For 7 films with (0001) faces that contain palladium we computed the mean nearest-neighbour distance and density of states near the Fermi level with PBEsol in GPAW 26.7.0, and the results are collected in the table.

| crystal | crystal structure | film | mean nearest-neighbour distance (Å) | DOS within 0.2 eV of the Fermi level (states/eV per atom) |
|---|---|---|---|---|
| AgAu2Pd2(0001) | – | 12 Å, Pd at the surface | 2.8118 | 0.572 |
| Co2Pd(0001) | – | 12 Å, Pd at the surface | 2.4284 | 0.883 |
| AgPd2(0001) | – | 7 Å, Pd at the surface | 2.7851 | 0.957 |
| Co3Pd2(0001) | – | 10 Å, Pd at the surface | 2.4457 | 1.065 |
| FePdRu6(0001) | – | 8 Å, Pd at the surface | 2.5492 | 1.134 |
| PdRh(0001) | – | 9 Å, Pd at the surface | 2.6620 | 1.613 |
| Pd2Pt(0001) | P-3m1 | 6.7 Å | 2.7464 | 2.075 |

The largest mean nearest-neighbour distance belongs to AgAu2Pd2(0001) (2.8118 Å), the smallest mean nearest-neighbour distance to Co2Pd(0001) (2.4284 Å). We looked for a trend between the density of states near the Fermi level and the mean nearest-neighbour distance here and found none worth stating.